This data set holds 8 crystals that contain tin with their volume per atom, minimum direct gap and effective electron mass, all calculated with rev-vdW-DF2 using VASP.

```
crystal   structure  volume per atom (Å³)  minimum direct gap (eV)  electron mass (mₑ)
SnS            Pnma                  24.6                    0.944               0.192
SnO2         P6_3mc                  13.2                    1.522               0.241
ZnSnO2         Imma                  17.3                    1.815               0.265
SnO2      CdI2 type                  13.6                    1.718               0.265
MgSnS2         P4mm                  24.4                    1.183               0.360
CaSnI2F2       P4mm                  24.8                    2.191               0.417
MgSn3O4        Pmm2                  17.9                    1.950               0.444
ZnSnO2         Aem2                  14.6                    2.072               0.635
```

A larger minimum direct gap tended to go with a larger effective electron mass in this table. ZnSnO2 (Imma) and MgSnS2 did not fit this. The minimum direct gap of ZnSnO2 (Imma) was larger (1.815 eV against 1.183 eV), but its effective electron mass, 0.265 mₑ, was smaller than the 0.360 mₑ of MgSnS2.